The 10 crystals of space group C2/m in the table are listed with their shear modulus, maximum zone-centre phonon frequency without LO shift, Debye temperature and density. These were obtained from calculations with PET-OMat-S in UPET 0.3.1.

```
crystal        shear modulus (GPa)  max. phonon at Γ, no LO shift (cm⁻¹)  elastic Debye temperature (K)  density (g/cm³)
ScAl2Ga2N5                  133.73                                676.39                            778             5.32
Zr5HfN6                     129.60                                490.57                            573             8.25
Nb4VN5                      106.16                                583.18                            564             7.67
Ta5MoC6                     182.94                                672.60                            549            13.37
Zr2HfMoN4                   116.02                                582.55                            522             9.23
Co3NiPd2O6                   71.76                                690.70                            480             7.24
Mn2CoIr                     124.23                                266.31                            448            12.77
Co2NiRuSi8                   47.60                                363.99                            429             5.11
Ta2O5                        25.37                                972.83                            268             5.63
Sr2CaMgCu4Sb4                24.27                                209.55                            238             5.71
```

The highest shear modulus belongs to Ta5MoC6 (182.94 GPa), the lowest shear modulus to Sr2CaMgCu4Sb4 (24.27 GPa). The shear modulus and the Debye temperature tend to rise together. Compare Ta5MoC6 with Zr5HfN6: the shear modulus is 182.94 GPa and 129.60 GPa, so Ta5MoC6 has the higher shear modulus. The Debye temperature of Ta5MoC6 (549 K) is nevertheless lower than that of Zr5HfN6 (573 K).